### Calculated electron affinity and band gap of films that contain aluminium

Each row of the table below is one of 6 films that contain aluminium. The columns give the electron affinity and band gap, which we calculated with HSE06 in the unnamed code.

```
crystal          crystal structure    film  electron affinity (eV)  band gap (eV)
AlCuO2(10-10)             P6_3/mmc   4.9 Å                    2.65          2.783
SrAlGaS4(101)               P4/nbm   9.2 Å                    3.13          3.576
AlAgO2(10-10)             P6_3/mmc  10.0 Å                    3.39          2.487
SrAlGaSe4(100)              P4/nbm  11.5 Å                    3.57          3.080
GaAlSb2(110)                 I-42d  17.4 Å                    3.87          1.161
Al2CuAgTe4(100)              I-42m  12.1 Å                    4.26          1.383
```

Next we compared the band gap with the electron affinity. Crystals with a larger band gap mostly had a smaller electron affinity, though not in every case. The trend did not hold for every pair. SrAlGaS4(101) had the larger band gap (3.576 eV against 2.783 eV), yet its electron affinity (3.13 eV) was larger than that of AlCuO2(10-10) (2.65 eV).